### Crystals of space group Cm that contain oxygen: band gap, formation energy and effective electron mass

The table below lists band gap, formation energy and effective electron mass for 12 crystals of space group Cm that contain oxygen. All values were calculated with PBEsol in VASP.

```
crystal,band gap (eV),formation energy (eV/atom),electron mass (mₑ)
Ta2NbPO10,2.169,-2.61,1.01
Rb2BrClO6,3.898,-0.81,0.84
MgZn2SnO4,0.707,-1.60,0.67
Sr2ZrHfO6,3.557,-3.42,0.62
YSc2InO6,3.218,-3.07,0.53
Cs2NaLiH4O4,2.817,-1.36,0.50
NbSb3O10,1.300,-1.66,0.47
ZrSi2Ge4SnO16,2.059,-2.17,0.32
Mg4CdO5,1.868,-2.34,0.31
Mg4GeSnSe4O4,0.435,-1.45,0.28
CdSn5O6,0.424,-1.20,0.27
MgZn5O6,1.041,-1.69,0.18
```

Crystals with a larger band gap mostly have a larger effective electron mass as well. It is a tendency, not a strict rule. ZrSi2Ge4SnO16 and MgZn2SnO4 go against this. ZrSi2Ge4SnO16 has the larger band gap, 2.059 eV against 0.707 eV. Yet its effective electron mass is smaller, 0.32 mₑ against 0.67 mₑ. The effective electron mass of Ta2NbPO10 is the largest here, 1.01 mₑ. The effective electron mass of MgZn5O6 is the smallest, 0.18 mₑ.